**Table of computed mean nearest-neighbour distance and surface energy for films with (010) faces**

Below we give the mean nearest-neighbour distance and surface energy for 13 films with (010) faces, as calculated with PET-OMat-S in UPET.

| crystal | crystal structure | film | mean nearest-neighbour distance (Å) | surface energy (J/m²) |
|---|---|---|---|---|
| MgAl2Cu(010) | Cmcm | 13.8 Å | 2.5465 | 0.9 |
| ZnCd2SeS2(010) | Imm2 | 6.2 Å | 2.4611 | 0.4 |
| Ta2SeC(010) | Imm2 | 4.8 Å | 2.2763 | 1.8 |
| AlBP2(010) | Cm | 6.6 Å | 2.0077 | 0.8 |
| Sc2AlInN4(010) | C2/m | 6.4 Å | 2.0171 | 1.9 |
| ScAl3N4(010) | Cm | 8.0 Å | 1.8777 | 1.7 |
| Mg2CdHgTe4(010) | Cm | 11.7 Å | 2.7980 | 0.2 |
| Ni2AgAu(010) | C2/m | 6.9 Å | 2.5439 | 1.2 |
| NbW(010) | Cmmm | 13.7 Å | 2.7523 | 2.6 |
| LaCeAl2Si2(010) | Imm2 | 8.5 Å | 2.6685 | 1.1 |
| VSn2(010) | Fddd | 4.7 Å | 2.5989 | 0.9 |
| TiAl6Ni(010) | C2/m | 3.9 Å | 2.5409 | 1.3 |
| Al3Ni2Pt(010) | Cmmm | 6.2 Å | 2.5256 | 1.5 |

The surface energy ranges from 0.2 J/m² for Mg2CdHgTe4(010) to 2.6 J/m² for NbW(010). In this set, the surface energy does not follow the mean nearest-neighbour distance in any evident way. AlBP2(010) and Sc2AlInN4(010) show that a similar mean nearest-neighbour distance (2.0077 Å, 2.0171 Å) does not imply a similar surface energy (0.8 J/m², 1.9 J/m²).